Take 14 films that contain oxygen. Their ionisation energy and electron affinity, as listed below, were obtained from PBEsol calculations in GPAW.

| crystal | crystal structure | film | ionisation energy (eV) | electron affinity (eV) |
|---|---|---|---|---|
| WO3(100) | P4/ncc | 7.9 Å | 8.55 | 6.92 |
| SiO2(110) | rutile | 14.8 Å | 7.91 | 3.99 |
| ZnSb2O6(100) | P4_2/mnm | 4.7 Å | 7.83 | 6.16 |
| LuNbO4(110) | I4_1/amd | 7.6 Å | 7.42 | 3.84 |
| MgWO4(110) | I4_1/amd | 9.5 Å | 7.27 | 3.38 |
| CaV2O6(110) | C2/m | 3.4 Å | 7.15 | 4.48 |
| InHO2(100) | Pmn2_1 | 9.9 Å | 6.55 | 4.82 |
| Al2O3(110) | C2/m | 8.5 Å | 6.54 | 3.17 |
| MgSiO3(100) | C2/m | 5.2 Å | 6.38 | 3.42 |
| Zn2Te3O8(001) | C2/c | 5.8 Å | 5.85 | 2.55 |
| Mg2Ge3O8(100) | – | 10 Å, Mg at the surface | 5.53 | 2.34 |
| NbVO4(110) | I4_1md | 4.7 Å | 5.09 | 5.06 |
| ZrSO(001) | P2_13 | 8.5 Å | 4.87 | 2.90 |
| CaMgO4(001) | P2_1/c | 7.8 Å | 4.58 | 1.55 |

WO3(100) has the largest electron affinity here, 6.92 eV. CaMgO4(001) has the smallest, 1.55 eV. Put the ionisation energy next to the electron affinity. Where the ionisation energy is higher, the electron affinity is mostly larger as well.

Compare MgWO4(110) with NbVO4(110). The ionisation energy is 7.27 eV for MgWO4(110) and 5.09 eV for NbVO4(110). The electron affinity is 3.38 eV for MgWO4(110) and 5.06 eV for NbVO4(110). So here the trend breaks, since the electron affinity of MgWO4(110) is smaller. Now split the table. 4 crystals contain magnesium. Their mean electron affinity is 2.67 eV. The others average 4.39 eV.